The following data cover 9 crystals of space group Pmn2_1 that contain tin. Their lattice parameter c, mean nearest-neighbour distance and formation energy were calculated with r2SCAN, using the unnamed plane-wave code. The mean atomic mass is not a calculated result but follows from the formula.

| crystal | c (Å) | mean nearest-neighbour distance (Å) | formation energy (eV/atom) | mean atomic mass (u) |
|---|---|---|---|---|
| PtSnSb | 6.726 | 2.672 | -0.4873 | 145.18 |
| CuSnSb | 6.588 | 2.593 | 0.0848 | 101.34 |
| CoAgSn2 | 6.965 | 2.621 | 0.2384 | 101.06 |
| HfTiNi2Sn2 | 6.002 | 2.556 | -0.6265 | 96.86 |
| NiRuSiSn | 5.483 | 2.394 | -0.3289 | 76.64 |
| Cu2HgSnS4 | 6.450 | 2.352 | -0.4017 | 71.83 |
| ZnAg2SnS4 | 6.642 | 2.395 | -0.5070 | 66.01 |
| Si2SnC | 5.241 | 2.074 | 0.3144 | 46.72 |
| VSnO4 | 4.908 | 1.926 | -2.1212 | 38.94 |

The largest lattice parameter c in the table belongs to CoAgSn2, at 6.965 Å, and the smallest to VSnO4, at 4.908 Å. Crystals with a larger lattice parameter c tend to have a larger mean nearest-neighbour distance as well. The tendency does not hold for CoAgSn2 and PtSnSb. Here the crystal with the larger lattice parameter c, CoAgSn2 (6.965 Å against 6.726 Å), has the smaller mean nearest-neighbour distance (2.621 Å against 2.672 Å).